The table below holds elastic constant C11, longitudinal speed of sound, maximum zone-centre phonon frequency without LO shift and Poisson's ratio for 17 crystals of two elements. All values were calculated with PBEsol using VASP.

```json
[
  {"crystal": "CuSn2", "structure": "fluorite", "C11 (GPa)": 115.4, "longitudinal speed of sound (km/s)": 3.4, "max. phonon at Γ, no LO shift (cm⁻¹)": 133, "Poisson's ratio": 0.4190},
  {"crystal": "TaN", "structure": "rock salt", "C11 (GPa)": 781.6, "longitudinal speed of sound (km/s)": 5.9, "max. phonon at Γ, no LO shift (cm⁻¹)": 410, "Poisson's ratio": 0.3399},
  {"crystal": "MnSi2", "structure": "P4/mmm", "C11 (GPa)": 351.1, "longitudinal speed of sound (km/s)": 8.1, "max. phonon at Γ, no LO shift (cm⁻¹)": 473, "Poisson's ratio": 0.2577},
  {"crystal": "ZrAl2", "structure": "P6/mmm", "C11 (GPa)": 204.9, "longitudinal speed of sound (km/s)": 6.8, "max. phonon at Γ, no LO shift (cm⁻¹)": 409, "Poisson's ratio": 0.2399},
  {"crystal": "ScSe", "structure": "rock salt", "C11 (GPa)": 223.6, "longitudinal speed of sound (km/s)": 5.4, "max. phonon at Γ, no LO shift (cm⁻¹)": 246, "Poisson's ratio": 0.2944},
  {"crystal": "AlNi", "structure": "WC type", "C11 (GPa)": 223.7, "longitudinal speed of sound (km/s)": 6.7, "max. phonon at Γ, no LO shift (cm⁻¹)": 373, "Poisson's ratio": 0.2888},
  {"crystal": "Li3Sb", "structure": "Fm-3m", "C11 (GPa)": 49.1, "longitudinal speed of sound (km/s)": 4.5, "max. phonon at Γ, no LO shift (cm⁻¹)": 344, "Poisson's ratio": 0.1781},
  {"crystal": "LaTe", "structure": "NiAs type", "C11 (GPa)": 72.8, "longitudinal speed of sound (km/s)": 3.7, "max. phonon at Γ, no LO shift (cm⁻¹)": 152, "Poisson's ratio": 0.3099},
  {"crystal": "Co2Mo", "structure": "P6_3/mmc", "C11 (GPa)": 516.8, "longitudinal speed of sound (km/s)": 6.8, "max. phonon at Γ, no LO shift (cm⁻¹)": 420, "Poisson's ratio": 0.3010},
  {"crystal": "MoB2", "structure": "P6_3/mmc", "C11 (GPa)": 521.5, "longitudinal speed of sound (km/s)": 9.3, "max. phonon at Γ, no LO shift (cm⁻¹)": 770, "Poisson's ratio": 0.1976},
  {"crystal": "LiTl", "structure": "CsCl type", "C11 (GPa)": 46.8, "longitudinal speed of sound (km/s)": 2.6, "max. phonon at Γ, no LO shift (cm⁻¹)": 260, "Poisson's ratio": 0.2591},
  {"crystal": "MgIn3", "structure": "Cu3Au type", "C11 (GPa)": 55.7, "longitudinal speed of sound (km/s)": 3.0, "max. phonon at Γ, no LO shift (cm⁻¹)": 165, "Poisson's ratio": 0.4027},
  {"crystal": "PtSn", "structure": "NiAs type", "C11 (GPa)": 186.5, "longitudinal speed of sound (km/s)": 4.0, "max. phonon at Γ, no LO shift (cm⁻¹)": 191, "Poisson's ratio": 0.3538},
  {"crystal": "PtSn2", "structure": "fluorite", "C11 (GPa)": 152.0, "longitudinal speed of sound (km/s)": 3.7, "max. phonon at Γ, no LO shift (cm⁻¹)": 144, "Poisson's ratio": 0.3862},
  {"crystal": "Li3N", "structure": "P6_3/mmc", "C11 (GPa)": 135.1, "longitudinal speed of sound (km/s)": 8.8, "max. phonon at Γ, no LO shift (cm⁻¹)": 617, "Poisson's ratio": 0.2175},
  {"crystal": "SrSi2", "structure": "P4_132", "C11 (GPa)": 83.6, "longitudinal speed of sound (km/s)": 5.5, "max. phonon at Γ, no LO shift (cm⁻¹)": 418, "Poisson's ratio": 0.2842},
  {"crystal": "Zr5Se4", "structure": "I4/m", "C11 (GPa)": 119.8, "longitudinal speed of sound (km/s)": 4.5, "max. phonon at Γ, no LO shift (cm⁻¹)": 237, "Poisson's ratio": 0.2964}
]
```

The highest maximum zone-centre phonon frequency without LO shift belongs to MoB2 (770 cm⁻¹) and the lowest to CuSn2 (133 cm⁻¹). Where the maximum zone-centre phonon frequency without LO shift is higher, the longitudinal speed of sound is mostly higher too. LiTl and LaTe go against the trend. Maximum zone-centre phonon frequency without LO shift: 260 cm⁻¹ and 152 cm⁻¹. Longitudinal speed of sound: 2.6 km/s and 3.7 km/s, so the longitudinal speed of sound of LiTl is lower. 3 crystals contain tin. Their mean maximum zone-centre phonon frequency without LO shift is 156 cm⁻¹, against 378 cm⁻¹ for the rest.